Calculated volume per atom, maximum zone-centre phonon frequency without LO shift and bulk modulus across crystals of three elements

This table covers 14 crystals of three elements. Its columns show the volume per atom, maximum zone-centre phonon frequency without LO shift and bulk modulus. Each value is the result of a calculation with PBEsol, done in VASP 6.6.1.

<table>
<tr><th>crystal</th><th>volume per atom (Å³)</th><th>max. phonon at Γ, no LO shift (cm⁻¹)</th><th>bulk modulus (GPa)</th></tr>
<tr><td>AlFe3Co2 (P4/mmm)</td><td>11.172</td><td>335.2</td><td>192.76</td></tr>
<tr><td>ZrTi3O8 (C222)</td><td>12.063</td><td>821.4</td><td>189.65</td></tr>
<tr><td>Mg4VN4 (P-43m)</td><td>12.110</td><td>607.5</td><td>133.18</td></tr>
<tr><td>LiMgN (half-Heusler)</td><td>10.197</td><td>494.5</td><td>104.03</td></tr>
<tr><td>LuTlCu2 (Heusler)</td><td>17.085</td><td>155.7</td><td>100.07</td></tr>
<tr><td>InCu2Sn (P-6m2)</td><td>18.152</td><td>227.0</td><td>91.30</td></tr>
<tr><td>Ga2BAs3 (P3m1)</td><td>19.595</td><td>629.3</td><td>82.29</td></tr>
<tr><td>CaZn2As2 (P-3m1)</td><td>20.403</td><td>214.3</td><td>64.21</td></tr>
<tr><td>GeCO4 (I-4)</td><td>11.027</td><td>992.0</td><td>60.78</td></tr>
<tr><td>MgCdS2 (P-4m2)</td><td>23.611</td><td>341.1</td><td>59.86</td></tr>
<tr><td>AgIO4 (I4_1/a)</td><td>13.546</td><td>722.4</td><td>58.63</td></tr>
<tr><td>GeSnTe2 (P4/mmm)</td><td>28.483</td><td>105.3</td><td>51.47</td></tr>
<tr><td>BaAl2Si2 (I4/mmm)</td><td>21.261</td><td>345.6</td><td>50.34</td></tr>
<tr><td>GaTlTe2 (I4/mcm)</td><td>29.466</td><td>220.1</td><td>29.05</td></tr>
</table>

The volume per atom ranges from 10.197 Å³ for LiMgN up to 29.466 Å³ for GaTlTe2. Sort the crystals by volume per atom, and the bulk modulus mostly falls as you go. LuTlCu2 and GeCO4 go against the trend. The volume per atom is 17.085 Å³ for LuTlCu2 and 11.027 Å³ for GeCO4. But the bulk modulus is 100.07 GPa for LuTlCu2 and 60.78 GPa for GeCO4, so it is higher for LuTlCu2. AlFe3Co2 and GeCO4 have nearly the same volume per atom, 11.172 Å³ and 11.027 Å³. Their bulk modulus differs clearly, though: 192.76 GPa against 60.78 GPa. 3 crystals in the table contain oxygen. Their mean volume per atom is 12.212 Å³. For the rest, it is 19.230 Å³.